For each of 10 crystals with the Heusler structure, the table gives the minimum optical phonon frequency, formation energy and lattice parameter a as calculated with r2SCAN in VASP 6.6.1.

```
crystal  min. optical phonon at Γ (cm⁻¹)  formation energy (eV/atom)  a (Å)
Sr2AuAs                             64.8                     -1.1161  7.616
MnAlNi2                            192.7                     -0.5191  5.764
MnAlCo2                            246.2                     -0.3922  5.661
CuPd2Sn                            123.8                     -0.3870  6.275
MnAlCu2                            152.7                     -0.2375  5.912
Ru2SiAs                            155.2                     -0.1926  5.988
Mg2AgSb                             65.5                     -0.1136  6.979
NbPtRu2                             98.4                     -0.0296  6.238
KAg2Sb                              22.9                     -0.0260  7.230
FeRu2Bi                            172.7                      0.3049  6.326
```

Of the crystals listed, Sr2AuAs has the largest lattice parameter a (7.616 Å) and MnAlCo2 the smallest (5.661 Å). The table shows a broad inverse relation between lattice parameter a and minimum optical phonon frequency: a larger lattice parameter a usually accompanies a lower minimum optical phonon frequency. A deviation: FeRu2Bi has lattice parameter a 6.326 Å and minimum optical phonon frequency 172.7 cm⁻¹, while MnAlCu2 has lattice parameter a 5.912 Å and minimum optical phonon frequency 152.7 cm⁻¹. Although the lattice parameter a of FeRu2Bi is larger, its minimum optical phonon frequency is higher. Within the table, the 3 crystals that contain aluminium show a mean lattice parameter a of 5.779 Å, compared with 6.665 Å for those that do not.